Crystals that contain niobium and their calculated volume per atom and density

For 10 crystals that contain niobium, the table gives the volume per atom and density. These are calculated values, obtained with PBE in CP2K. Unlike the other columns, the mean atomic mass needs no calculation of this kind, since the formula alone fixes it.

```
crystal     structure  volume per atom (Å³)  mean atomic mass (u)  density (g/cm³)
Ta2NbVN4         Amm2                10.410                  70.2            11.20
TaNb2N3           R32                10.973                  68.1            10.31
Hf2TiNb2N5       I4mm                10.995                  66.1             9.98
NbSbO5             Cc                12.503                  42.1             5.59
ZrNb3O8          C222                12.862                  41.5             5.36
Nb4V2C3         P-3m1                13.116                  56.6             7.17
NbW2Mo2          Fmm2                16.351                 130.5            13.25
Nb2W4Mo          Fmm2                16.573                 145.3            14.56
ZrNbSi2        Pmc2_1                16.611                  60.1             6.01
NbBiN2Cl2        Cmmm                19.333                  66.8             5.74
```

The density is highest for Nb2W4Mo, at 14.56 g/cm³, and lowest for ZrNb3O8, at 5.36 g/cm³. If we compare two crystals, the one with the higher mean atomic mass will in most cases also have the higher density. NbBiN2Cl2 and Nb4V2C3 go against the tendency. Although the mean atomic mass of NbBiN2Cl2 is higher (66.8 u versus 56.6 u), its density is lower than that of Nb4V2C3 (5.74 g/cm³ versus 7.17 g/cm³). Although the atoms of NbBiN2Cl2 are heavier, it is the less dense of the two. The reason is that they take up more room: 19.333 Å³ per atom against 13.116 Å³ for Nb4V2C3.